**The net spin moment per atom outside the frozen 4f shells and formation energy of crystals of space group R3m that contain cobalt compared**

The net spin moment per atom outside the frozen 4f shells and formation energy of 12 crystals of space group R3m that contain cobalt were calculated with PBE in VASP 6.6.1, and the results are collected in the following table.

```
crystal,"net moment per atom, without frozen 4f (μB)",formation energy (eV/atom)
NdHoMn7Co10,1.1,0.01
PrSmCo17,1.3,-0.05
SmErMn3Co14,1.6,-0.06
PrErCo17,1.3,-0.07
Sm2Fe4Co13,1.5,-0.08
SmYCo17,1.3,-0.09
Nd2Co14Sn3,1.0,-0.09
SmTmFe4Co13,1.5,-0.09
PrErCo6,0.9,-0.09
Ho2Mn5Co6Rh6,0.8,-0.20
HoErAl5Co,0.1,-0.34
Sm4ScCo5Ge5,0.0,-0.39
```

The formation energy and the net spin moment per atom outside the frozen 4f shells tend to rise together: where the formation energy is higher, the net spin moment per atom outside the frozen 4f shells is usually larger too. NdHoMn7Co10 and SmTmFe4Co13 go against this tendency. NdHoMn7Co10 has the higher formation energy (0.01 eV/atom against −0.09 eV/atom), yet its net spin moment per atom outside the frozen 4f shells is smaller: 1.1 μB against 1.5 μB. Of all the crystals in the table, NdHoMn7Co10 has the highest formation energy, 0.01 eV/atom, and Sm4ScCo5Ge5 the lowest, −0.39 eV/atom.